This table holds the mean nearest-neighbour distance, density, density of states near the Fermi level and formation energy that I calculated for 9 crystals of space group P2/m that contain selenium. The calculations were done with r2SCAN+D3(BJ) in VASP 6.6.1.

```
crystal,mean nearest-neighbour distance (Å),density (g/cm³),DOS within 0.2 eV of the Fermi level (states/eV per atom),formation energy (eV/atom)
HfTaSe2S2,2.524,7.29,0.33,-1.3738
ZrHfTe2Se2,2.740,6.67,0.08,-1.2822
ZrTaSe4,2.615,6.91,0.37,-1.2169
ZrSnSe4,2.688,5.58,0.16,-0.9479
HfPtTe2Se2,2.632,8.17,0.15,-0.7783
TaSnSe4,2.615,6.81,0.40,-0.6429
NbPtSe4,2.545,7.45,0.55,-0.5645
VSnSe4,2.562,5.77,0.53,-0.5617
TaPtSe4,2.547,8.44,0.51,-0.5608
```

In most cases I see a higher density of states near the Fermi level go along with a higher formation energy. This does not hold for HfPtTe2Se2 and HfTaSe2S2. Although HfPtTe2Se2 has the higher formation energy (−0.7783 eV/atom against −1.3738 eV/atom), its density of states near the Fermi level of 0.15 states/eV per atom is lower than that of HfTaSe2S2, 0.33 states/eV per atom. The 3 crystals that contain zirconium have a mean formation energy of −1.1490 eV/atom. The others have a mean of −0.7470 eV/atom.

Some of these crystals exist only on paper, and calculations like these do not show whether they can all be made.